**Calculated density, Young's modulus and elastic constant C33 for crystals of space group R-3m that contain silver**

Below are 8 crystals of space group R-3m that contain silver. For each, the density, Young's modulus and elastic constant C33 are given. The values come from PET-OMat-S calculations in UPET 0.3.1.

| crystal | density (g/cm³) | Young's modulus (GPa) | C33 (GPa) |
|---|---|---|---|
| Li4InAgGe2 | 5.04 | 35 | 90 |
| NaAgCl2 | 3.71 | 23 | 43 |
| Li4InAgSn2 | 5.44 | 36 | 83 |
| Li4InAgPb2 | 7.00 | 38 | 70 |
| Nb2Cu3Ag | 8.95 | 141 | 225 |
| Co3Ag3Sn2 | 9.50 | 69 | 165 |
| AlGaAg | 5.81 | 27 | 80 |
| Nb2Ni3Ag | 9.13 | 181 | 266 |

In most cases a higher density goes with a higher Young's modulus. This is a tendency, not a law. Compare Co3Ag3Sn2 and Nb2Cu3Ag. The density of Co3Ag3Sn2 is higher: 9.50 g/cm³ against 8.95 g/cm³. But its Young's modulus is lower: 69 GPa against 141 GPa.